## Calculated density, density of states near the Fermi level and volume per atom of crystals that contain sulfur

The table lists the density, density of states near the Fermi level and volume per atom of 16 crystals that contain sulfur, calculated with r2SCAN in VASP 6.6.1. The mean atomic mass is not a calculated result. It follows from the formula.

\begin{tabular}{lrrrr}
\hline
crystal & density (g/cm³) & DOS within 0.2 eV of the Fermi level (states/eV per atom) & mean atomic mass (u) & volume per atom (Å³) \\
\hline
Ta2S5 (I4/mmm) & 3.65 & 0.41 & 74.60 & 33.903 \\
Cd3Te2S (I4/mmm) & 6.63 & 0.17 & 104.08 & 26.068 \\
FeCu3Se2S2 (Cmm2) & 4.87 & 0.39 & 58.57 & 19.951 \\
Hg4SeS3 (C2/m) & 9.29 & 0.39 & 122.19 & 21.837 \\
InS (zinc blende) & 4.00 & 0.57 & 73.44 & 30.504 \\
TiPbS3 (cubic perovskite) & 5.41 & 0.21 & 70.25 & 21.567 \\
NiS (R3m) & 5.55 & 0.47 & 45.38 & 13.577 \\
Ni3S4 (C2/m) & 5.04 & 0.58 & 43.47 & 14.327 \\
Ti4TeS3 (P-6m2) & 5.27 & 0.62 & 51.91 & 16.349 \\
Ag3SF2 (Immm) & 6.86 & 0.30 & 65.61 & 15.892 \\
Na4ReSN2 (P4/mmm) & 4.22 & 0.18 & 42.28 & 16.655 \\
ZrHf5S2 (C2) & 10.48 & 0.62 & 130.97 & 20.753 \\
ZrSnS4 (Cmmm) & 4.03 & 0.04 & 56.36 & 23.213 \\
NaCu4S3 (P4/mmm) & 4.78 & 0.42 & 46.67 & 16.213 \\
TaSbS5 (I4mm) & 3.21 & 0.44 & 66.14 & 34.219 \\
Ba2AuSbS4 (Pmmm) & 5.18 & 0.21 & 90.20 & 28.903 \\
\hline
\end{tabular}

Ti4TeS3 and Na4ReSN2 have nearly the same volume per atom (16.349 Å³ and 16.655 Å³) but clearly different densities of states near the Fermi level (0.62 states/eV per atom and 0.18 states/eV per atom). In this table the volume per atom and the density of states near the Fermi level show no clear relation.

Calculations of this kind do not show whether all of these crystals can be made, and some exist only on paper.